**Band gap and effective electron mass for a set of crystals that contain niobium**

This table gives band gap and effective electron mass for 9 crystals that contain niobium. None of these values are measured. They come from PBEsol calculations carried out in SIESTA. The crystal structures had been relaxed with HSE06 before these calculations. As a rule, the band gaps obtained with PBEsol come out smaller than those measured. Calculations of this kind do not tell us whether all of these crystals can actually be made, and some of them exist only on paper.

| crystal | structure | band gap (eV) | electron mass (mₑ) |
|---|---|---|---|
| Nb4Co4Si3Ge | P-43m | 0.816 | 0.2 |
| Nb4Co4SiGe3 | P-43m | 1.010 | 0.2 |
| K2TaNbO6 | R3m | 2.086 | 0.5 |
| NbTlO4 | P2/c | 2.173 | 0.9 |
| KNbO3 | R3m | 2.323 | 0.8 |
| BaSrScNbO6 | R3 | 2.836 | 0.6 |
| NbBiO4 | I4_1/a | 2.872 | 0.9 |
| ScNbO4 | I4_1/a | 3.359 | 1.7 |
| LuNbO4 | I4_1/a | 3.744 | 2.0 |

Looking at the band gap column, the largest value is 3.744 eV for LuNbO4 and the smallest is 0.816 eV for Nb4Co4Si3Ge. The effective electron mass and the band gap tend to go together in this table: a larger effective electron mass usually comes with a larger band gap. Compare NbTlO4 with BaSrScNbO6. Although NbTlO4 has the larger effective electron mass (0.9 mₑ versus 0.6 mₑ), its band gap of 2.173 eV is smaller than the 2.836 eV of BaSrScNbO6.